### Effective hole mass, band gap and effective electron mass across crystals that contain magnesium

This page collects 9 crystals that contain magnesium together with their effective hole mass, band gap and effective electron mass, which we calculated with PBEsol using GPAW. The crystal structures used here had been relaxed beforehand with r2SCAN. The mean atomic mass in the table was not calculated but simply worked out from each formula.

| crystal | mean atomic mass (u) | hole mass (mₑ) | band gap (eV) | electron mass (mₑ) |
|---|---|---|---|---|
| MgZnHgTe3 (Cm) | 112.18 | 0.163 | 0.70 | 0.07 |
| MgCu2SiSe3S (Cm) | 56.06 | 0.383 | 0.87 | 0.13 |
| Mg3BeTe4 (P-43m) | 74.04 | 0.389 | 2.23 | 0.16 |
| Y2Mg3As4 (P-43m) | 61.16 | 0.472 | 1.25 | 0.43 |
| Mg3Zn3Cd2S8 (Cmm2) | 46.90 | 0.473 | 2.04 | 0.19 |
| Mg5Zn3Se4S4 (Cm) | 47.61 | 0.487 | 1.78 | 0.18 |
| Mg3Te2Se (C222) | 67.85 | 0.519 | 1.07 | 0.15 |
| Mg3Be3Cd2S8 (Cmm2) | 36.33 | 0.570 | 2.71 | 0.24 |
| CaMg2CdS4 (Cm) | 41.17 | 1.593 | 2.36 | 0.24 |

There is a general tendency for the effective hole mass to be smaller in crystals whose mean atomic mass is higher, with some exceptions. Mg3Te2Se and MgCu2SiSe3S break the pattern: Mg3Te2Se has the higher mean atomic mass of the two (67.85 u versus 56.06 u), and still its effective hole mass (0.519 mₑ) is larger than that of MgCu2SiSe3S (0.383 mₑ). CaMg2CdS4 shows the largest effective hole mass in this set, 1.593 mₑ, and MgZnHgTe3 the smallest, 0.163 mₑ.